Crystals that contain titanium: calculated band gap and density

For 9 crystals that contain titanium, the table gives the band gap and density. These values come from calculations with PBEsol, carried out in GPAW. These results say nothing about whether every crystal here can be made, and some of them exist only on paper.

```json
[
  {"crystal": "MgTiIn2S6", "structure": "R3", "band gap (eV)": 0.944, "density (g/cm³)": 4.04},
  {"crystal": "HfTi3Nb2N6", "structure": "P4/mmm", "band gap (eV)": 0.000, "density (g/cm³)": 8.09},
  {"crystal": "BaTi2PbO6", "structure": "Imm2", "band gap (eV)": 2.128, "density (g/cm³)": 7.07},
  {"crystal": "TiVO4", "structure": "I-4m2", "band gap (eV)": 0.000, "density (g/cm³)": 4.09},
  {"crystal": "TiMo", "structure": "CsCl type", "band gap (eV)": 0.000, "density (g/cm³)": 7.80},
  {"crystal": "TiS", "structure": "WC type", "band gap (eV)": 0.000, "density (g/cm³)": 4.63},
  {"crystal": "HfTiGe2O8", "structure": "I-42m", "band gap (eV)": 1.641, "density (g/cm³)": 6.86},
  {"crystal": "Hf3TiO8", "structure": "Pmm2", "band gap (eV)": 2.707, "density (g/cm³)": 9.22},
  {"crystal": "ZrTi3O8", "structure": "C222", "band gap (eV)": 2.264, "density (g/cm³)": 4.17}
]
```

The 5 crystals that contain oxygen have a mean band gap of 1.748 eV, the others one of 0.236 eV. Knowing the band gap of a crystal in this table tells us little about its density.